# Table of ionisation energy, minimum direct gap and electron affinity: films that contain caesium

For 12 films that contain caesium we have calculated the ionisation energy, minimum direct gap and electron affinity with PBE, and the runs were done in CP2K. The results are tabulated below. These runs used structures relaxed previously with PBEsol.

<table>
<tr><th>crystal</th><th>crystal structure</th><th>film</th><th>ionisation energy (eV)</th><th>minimum direct gap (eV)</th><th>electron affinity (eV)</th></tr>
<tr><td>CsBiF6(11-20)</td><td>R-3</td><td>12.0 Å</td><td>9.596</td><td>3.0</td><td>6.619</td></tr>
<tr><td>CsRbTiF6(11-20)</td><td>P3m1</td><td>6.0 Å</td><td>7.538</td><td>5.0</td><td>2.517</td></tr>
<tr><td>Cs2TiBr2Cl4(110)</td><td>Imm2</td><td>12.0 Å</td><td>6.186</td><td>1.8</td><td>4.394</td></tr>
<tr><td>CsK3Na2Br6(11-20)</td><td>–</td><td>7 Å, Na at the surface</td><td>5.986</td><td>3.8</td><td>2.239</td></tr>
<tr><td>CsRbCl2(10-10)</td><td>P-3m1</td><td>4.0 Å</td><td>5.974</td><td>4.4</td><td>1.527</td></tr>
<tr><td>CsK3Tl2Br6(11-20)</td><td>–</td><td>7 Å, Tl at the surface</td><td>5.681</td><td>3.4</td><td>2.325</td></tr>
<tr><td>CsRb2K3Br6(11-20)</td><td>–</td><td>7 Å, Rb at the surface</td><td>5.579</td><td>3.8</td><td>1.775</td></tr>
<tr><td>CsTlP2S6(100)</td><td>Imm2</td><td>14.2 Å</td><td>5.482</td><td>1.6</td><td>3.847</td></tr>
<tr><td>CsReN2F2(001)</td><td>C2/c</td><td>9.2 Å</td><td>5.226</td><td>1.7</td><td>3.549</td></tr>
<tr><td>Cs2NF(100)</td><td>Imm2</td><td>7.4 Å</td><td>4.074</td><td>0.8</td><td>3.330</td></tr>
<tr><td>Cs2NbCuSe4(100)</td><td>Fddd</td><td>5.7 Å</td><td>3.807</td><td>0.2</td><td>3.558</td></tr>
<tr><td>Cs2Pt3Se2S2(110)</td><td>Fmm2</td><td>5.6 Å</td><td>3.323</td><td>0.3</td><td>3.061</td></tr>
</table>

For minimum direct gap, the extremes are CsRbTiF6(11-20) at 5.0 eV and Cs2NbCuSe4(100) at 0.2 eV, the former being the largest and the latter the smallest in the set. Minimum direct gap and ionisation energy broadly go together here: a larger minimum direct gap usually comes with a higher ionisation energy. Compare CsRbCl2(10-10) and CsBiF6(11-20). Although CsRbCl2(10-10) has the larger minimum direct gap (4.4 eV, with 3.0 eV for CsBiF6(11-20)), its ionisation energy is lower, at 5.974 eV against 9.596 eV. The 3 crystals that contain rubidium have a mean minimum direct gap of 4.4 eV, against 1.8 eV for the others.